A table of density of states near the Fermi level, formation energy and mean nearest-neighbour distance for crystals that contain copper

The values in the following table, the density of states near the Fermi level, formation energy and mean nearest-neighbour distance of 16 crystals that contain copper, were obtained from HSE06 calculations in the unnamed code.

| crystal | structure | DOS within 0.2 eV of the Fermi level (states/eV per atom) | formation energy (eV/atom) | mean nearest-neighbour distance (Å) |
|---|---|---|---|---|
| V7Cu | I4/mmm | 0.848 | 0.0628 | 2.5106 |
| HfCuN2 | I4_1/amd | 0.229 | −0.6731 | 2.1301 |
| AlCu7 | I4/mmm | 0.204 | −0.0935 | 2.5669 |
| BaNiCu2 | R3m | 0.400 | 0.0057 | 2.5925 |
| InCu6Sn | P-6m2 | 0.243 | −0.0580 | 2.6415 |
| TiCu4Ir | F-43m | 0.661 | −0.1317 | 2.5079 |
| Al2Cu | I4/mcm | 0.280 | −0.1491 | 2.5241 |
| Cu2Ru | CdI2 type | 0.501 | 0.2348 | 2.5799 |
| SrCuPdGe2 | I-4m2 | 0.359 | −0.5741 | 2.6783 |
| NiCu7 | Fm-3m | 0.206 | 0.0278 | 2.5499 |
| Al3NiCuPt | P4mm | 0.244 | −0.6894 | 2.5505 |
| Fe7Cu | Fm-3m | 0.541 | 0.0605 | 2.6217 |
| VCu3 | Pmmn | 0.298 | 0.2656 | 2.5129 |
| Y3CuN | Pm-3m | 1.197 | −0.6911 | 2.5704 |
| Ga3Cu2 | P-3m1 | 0.335 | −0.0608 | 2.4957 |
| NiCu2Sn | Amm2 | 0.310 | −0.0883 | 2.5856 |

Knowing the formation energy of one of these crystals tells us little about its density of states near the Fermi level. The comparison of Al3NiCuPt with Y3CuN shows that a similar formation energy (−0.6894 eV/atom and −0.6911 eV/atom) does not imply a similar density of states near the Fermi level (0.244 states/eV per atom and 1.197 states/eV per atom). At 0.2656 eV/atom, the formation energy of VCu3 is the highest in the table. At the other end stands Y3CuN, whose formation energy of −0.6911 eV/atom is the lowest.